Here we have 15 crystals of four elements. Their mean nearest-neighbour distance, formation energy and effective hole mass were computed with PBEsol, using VASP.

```
crystal      structure  mean nearest-neighbour distance (Å)  formation energy (eV/atom)  hole mass (mₑ)
Sc2AsPO8         I-4m2                                1.713                     -2.6718           3.042
HfCd4SiO8         P2/m                                2.034                     -1.9281           2.512
Si2GeSnO8          P-1                                1.810                     -2.2298           1.339
Lu2Y3AlO9         P31m                                2.055                     -3.5032           1.058
ScGa4BN6          P3m1                                1.862                     -0.6753           0.709
Ti2Pt2SiGe       P-4m2                                2.538                     -0.9439           0.698
Sc2AlGa2N5         R3m                                2.129                     -1.1345           0.674
Sc3Al2InN6          P1                                2.109                     -1.3676           0.508
Co4Sb3AsS4          R3                                2.325                     -0.4778           0.492
Zn2Pb6Se5S3         Pm                                2.674                     -0.5192           0.487
Mg3Cd3SeS5          Cm                                2.477                     -0.9880           0.466
Mg2ZnCd4Se7        R3m                                2.566                     -0.7498           0.297
Cd2Pb3SeS4         R3m                                2.840                     -0.5255           0.297
Be3CdTe2Se2         Pm                                2.325                     -0.4766           0.291
Mg3ZnCd2Te6       P31m                                2.724                     -0.5968           0.284
```

For most of these crystals, a larger effective hole mass goes along with a smaller mean nearest-neighbour distance. Look at Zn2Pb6Se5S3 and Be3CdTe2Se2 to see that the rule is not strict: Zn2Pb6Se5S3 has a larger effective hole mass (0.487 mₑ against 0.291 mₑ), but a larger mean nearest-neighbour distance (2.674 Å against 2.325 Å).

Likewise, when we compare Ti2Pt2SiGe with Co4Sb3AsS4, we see a larger effective hole mass for Ti2Pt2SiGe (0.698 mₑ vs. 0.492 mₑ) together with a larger mean nearest-neighbour distance (2.538 Å vs. 2.325 Å). Although ScGa4BN6 and Ti2Pt2SiGe share nearly the same effective hole mass, 0.709 mₑ and 0.698 mₑ, their mean nearest-neighbour distances of 1.862 Å and 2.538 Å are clearly different.